# Values of effective hole mass, band gap and effective electron mass in crystals of two elements

Below are calculated effective hole mass, band gap and effective electron mass for 16 crystals of two elements. The values come from LAK calculations run in VASP. The crystal structures had been relaxed beforehand with r2SCAN.

\begin{tabular}{lrrrr}
\hline
crystal & structure & hole mass (mₑ) & band gap (eV) & electron mass (mₑ) \\
\hline
CrF2 & P2\_1/c & 5.89 & 1.51 & 2.54 \\
ZrO2 & C2/m & 4.12 & 5.04 & 2.33 \\
TiO2 & C2/m & 3.75 & 3.37 & 2.19 \\
HfO2 & P4\_2/mnm & 1.95 & 4.68 & 0.78 \\
Ga3Fe & P4\_2/mnm & 1.95 & 0.79 & 0.97 \\
ZnCl2 & Pna2\_1 & 1.40 & 4.88 & 0.44 \\
SiO2 & P4\_2/mnm & 1.26 & 6.78 & 0.44 \\
P2Se5 & Fdd2 & 1.01 & 1.02 & 0.53 \\
SnS & Pnma & 0.60 & 1.36 & 0.30 \\
SiC & R3m & 0.60 & 2.84 & 0.40 \\
Y2Se3 & Immm & 0.44 & 1.92 & 0.46 \\
ZrSe2 & Pca2\_1 & 0.35 & 1.08 & 1.23 \\
Si11Sn & Cm & 0.33 & 0.53 & 0.30 \\
HfSe2 & Pca2\_1 & 0.31 & 1.33 & 0.97 \\
SnC & P6\_3mc & 0.26 & 1.45 & 0.12 \\
Si5Sn3 & Pm & 0.17 & 0.75 & 0.23 \\
\hline
\end{tabular}

Across the table, effective electron mass and effective hole mass largely rise together. ZrSe2 has a larger effective electron mass than ZnCl2, 1.23 mₑ against 0.44 mₑ, but a smaller effective hole mass, 0.35 mₑ against 1.40 mₑ. This runs against the trend. Averaged over the 4 crystals that contain oxygen, the effective hole mass is 2.77 mₑ, against 1.11 mₑ for the rest.